Calculated maximum atomic spin moment, density and volume per atom of crystals that contain manganese

For this exercise, 16 crystals that contain manganese were calculated with PBEsol in the unnamed plane-wave code, and the table gives their maximum atomic spin moment, density and volume per atom.

```json
[
  {"crystal": "Mn5B2", "structure": "C2/c", "max. spin moment of an atom (μB)": 1.0, "density (g/cm³)": 7.74, "volume per atom (Å³)": 9.09},
  {"crystal": "Mg3MnO4", "structure": "C2/m", "max. spin moment of an atom (μB)": 4.0, "density (g/cm³)": 4.11, "volume per atom (Å³)": 9.68},
  {"crystal": "MnCd2SiO6", "structure": "Fm-3m", "max. spin moment of an atom (μB)": 2.3, "density (g/cm³)": 6.92, "volume per atom (Å³)": 9.70},
  {"crystal": "BaMnO3", "structure": "cubic perovskite", "max. spin moment of an atom (μB)": 2.4, "density (g/cm³)": 6.83, "volume per atom (Å³)": 11.69},
  {"crystal": "MnSnO3", "structure": "R3c", "max. spin moment of an atom (μB)": 3.9, "density (g/cm³)": 6.30, "volume per atom (Å³)": 11.69},
  {"crystal": "Ba2MnCrO6", "structure": "P4/mmm", "max. spin moment of an atom (μB)": 2.6, "density (g/cm³)": 6.77, "volume per atom (Å³)": 11.72},
  {"crystal": "MnSnO3", "structure": "R-3", "max. spin moment of an atom (μB)": 4.2, "density (g/cm³)": 6.16, "volume per atom (Å³)": 11.94},
  {"crystal": "Mn4SiGe3", "structure": "R3", "max. spin moment of an atom (μB)": 1.1, "density (g/cm³)": 7.97, "volume per atom (Å³)": 12.14},
  {"crystal": "TiMnF6", "structure": "R-3", "max. spin moment of an atom (μB)": 4.3, "density (g/cm³)": 3.10, "volume per atom (Å³)": 14.53},
  {"crystal": "Y2MnCo2Ni", "structure": "Pmma", "max. spin moment of an atom (μB)": 2.1, "density (g/cm³)": 7.62, "volume per atom (Å³)": 14.87},
  {"crystal": "HfMn6Sn6", "structure": "P6/mmm", "max. spin moment of an atom (μB)": 2.2, "density (g/cm³)": 9.40, "volume per atom (Å³)": 16.59},
  {"crystal": "La4MnFe3Si4", "structure": "I-42m", "max. spin moment of an atom (μB)": 1.4, "density (g/cm³)": 6.38, "volume per atom (Å³)": 19.31},
  {"crystal": "Mn2TeSe", "structure": "P-6m2", "max. spin moment of an atom (μB)": 3.8, "density (g/cm³)": 6.70, "volume per atom (Å³)": 19.60},
  {"crystal": "MnCoSb6", "structure": "C2/m", "max. spin moment of an atom (μB)": 2.1, "density (g/cm³)": 7.45, "volume per atom (Å³)": 23.51},
  {"crystal": "BaMn2Pb2", "structure": "I4/mmm", "max. spin moment of an atom (μB)": 3.8, "density (g/cm³)": 8.42, "volume per atom (Å³)": 26.09},
  {"crystal": "Sr2Mn2ZnBi3", "structure": "I4mm", "max. spin moment of an atom (μB)": 3.5, "density (g/cm³)": 7.40, "volume per atom (Å³)": 27.43}
]
```

The density ranges from 3.10 g/cm³ for TiMnF6 up to 9.40 g/cm³ for HfMn6Sn6. Crystals with a higher density mostly have a smaller maximum atomic spin moment. A case that runs against it is BaMn2Pb2, whose density of 8.42 g/cm³ exceeds the 6.38 g/cm³ of La4MnFe3Si4, while its maximum atomic spin moment of 3.8 μB is larger than the value for La4MnFe3Si4, 1.4 μB. Compare MnCoSb6 with Sr2Mn2ZnBi3. Their densities are almost equal, 7.45 g/cm³ and 7.40 g/cm³, while their maximum atomic spin moments differ clearly: 2.1 μB against 3.5 μB. Whether all of these crystals can be made is not something such calculations reveal. Some have only been studied on paper.